For 12 crystals that contain sulfur, we calculated the minimum direct gaps with r2SCAN in the unnamed code, and the results are collected in the table below. The crystal structures used here had previously been relaxed with PBE. Mean atomic masses were taken from the formulas and are not results of the calculations.

```
crystal            minimum direct gap (eV)  mean atomic mass (u)
SnSO (P2_13)                          0.49                 55.59
Zr2PtSnS8 (C2/m)                      0.93                 62.73
CdS (wurtzite)                        1.57                 72.23
LaAgSO (I-4m2)                        1.97                 73.71
RbLuSO (R3m)                          2.57                 77.12
ZnHgS2 (Cm)                           0.84                 82.52
Cd6TeSe2S3 (P31m)                     0.96                 88.02
CdHgS2 (Cm)                           0.59                 94.28
Au2BiSbS4 (Cc)                        1.81                106.61
CdPbSeS (R3m)                         1.65                107.66
Hg5PbS6 (Pm)                          0.72                116.88
Pb6Te2SeS3 (C2/m)                     0.86                139.46
```

RbLuSO shows the largest minimum direct gap in the set, 2.57 eV, and SnSO the smallest, 0.49 eV. Within this set, the minimum direct gap shows no evident dependence on the mean atomic mass. Separating the 3 crystals that contain mercury from the rest gives mean minimum direct gaps of 0.72 eV and 1.42 eV, respectively.